This table collects calculated maximum atomic spin moments for 10 crystals that contain nitrogen, obtained with MS2 in VASP. All structures used here had first been relaxed with PBEsol. The mean atomic mass was not calculated with the method above. It follows from the chemical formula.

| crystal | max. spin moment of an atom (μB) | mean atomic mass (u) |
|---|---|---|
| Mn2NCl (P3m1) | 3.3 | 39.83 |
| Co2NCl (P3m1) | 1.8 | 41.83 |
| ZrCrN2 (P-3m1) | 2.4 | 42.81 |
| Ti4TaN5 (P-6m2) | 0.6 | 44.25 |
| HfTi2N3 (R32) | 0.5 | 52.71 |
| TaCrN2 (P-6m2) | 1.0 | 65.24 |
| Ta4Cr3WN8 (P-6m2) | 1.5 | 73.48 |
| Ta2CrWN4 (Pmm2) | 1.8 | 81.72 |
| Ta4CrW3N8 (P3m1) | 2.5 | 89.96 |
| Er3AlN (Pm-3m) | 2.8 | 108.55 |

The maximum atomic spin moment ranges from 0.5 μB for HfTi2N3 to 3.3 μB for Mn2NCl. Comparing the mean atomic mass with the maximum atomic spin moment across the table reveals no clear pattern.